Crystals that contain antimony compared by densities

For 15 crystals that contain antimony, the densities listed here come from calculations with PBEsol, carried out in GPAW 26.7.0. Unlike the other columns, the mean atomic mass needs no calculation of this kind, since it comes straight from the formula.

```
crystal              density (g/cm³)  mean atomic mass (u)
GaAu2Sn2Sb (P-4m2)             9.631                 137.1
CuPd2Sb (P-6m2)                9.309                  99.5
Zr4Co4BiSb3 (P-43m)            8.824                  97.9
BiSb (R3m)                     8.543                 165.4
TiGeSb (P4/nmm)                7.327                  80.8
Cd3SbAs (Pm-3m)                6.613                 106.8
Ba2LaSbO6 (R-3)                6.576                  63.1
Zn3Sb2 (Pn-3m)                 6.040                  87.9
In4SbAs3 (Amm2)                5.654                 100.7
GaIn2SbAs2 (P3m1)              5.575                  95.2
AlSb (I4_1/amd)                5.559                  74.4
SbO2 (I4_1/amd)                5.542                  51.3
Ga2Cd2BiSbS8 (C2)              4.524                  68.0
K4AgAuSbAs (Cm)                4.438                  82.2
K2Mg2SbAs (Imma)               3.106                  53.9
```

Of all the crystals listed, GaAu2Sn2Sb has the highest density, namely 9.631 g/cm³, and K2Mg2SbAs the lowest, namely 3.106 g/cm³. In most cases, the crystals with the higher density are also the ones with the higher mean atomic mass.

The trend does not always hold. TiGeSb has a higher density than In4SbAs3 (7.327 g/cm³ against 5.654 g/cm³), yet its mean atomic mass is lower: 80.8 u compared with 100.7 u. Density is mean atomic mass divided by volume per atom, so heavier atoms do not guarantee a denser crystal if they are spread out enough. That is what happens with In4SbAs3: its volume per atom is 29.581 Å³, while that of TiGeSb is 18.302 Å³. Averaged over the 5 crystals that contain arsenic, the density comes to 5.077 g/cm³. The remaining crystals average 7.188 g/cm³.